The following table holds results for 8 crystals of space group Imm2 that contain nitrogen, namely their transverse speed of sound and shear modulus. These were computed with PET-OMat-S in UPET.

| crystal | transverse speed of sound (km/s) | shear modulus (GPa) |
|---|---|---|
| TaVN2 | 4.55 | 226 |
| Al5AsP3N | 4.18 | 49 |
| TaCrN2 | 4.15 | 194 |
| Hf2VCN2 | 3.64 | 148 |
| Ga5AsP3N | 3.36 | 52 |
| ZrHf2TiVN5 | 3.23 | 98 |
| Al2InAs2N | 2.89 | 38 |
| In5AsP3N | 2.51 | 32 |

In this table, a higher transverse speed of sound mostly goes along with a higher shear modulus. Hf2VCN2 and Al5AsP3N are one counterexample. The transverse speed of sound of Al5AsP3N (4.18 km/s) is higher than that of Hf2VCN2 (3.64 km/s), but the shear modulus of Al5AsP3N (49 GPa) is lower than that of Hf2VCN2 (148 GPa). Among the crystals, 4 contain arsenic. Their mean transverse speed of sound is 3.23 km/s, compared with 3.89 km/s for the remaining ones.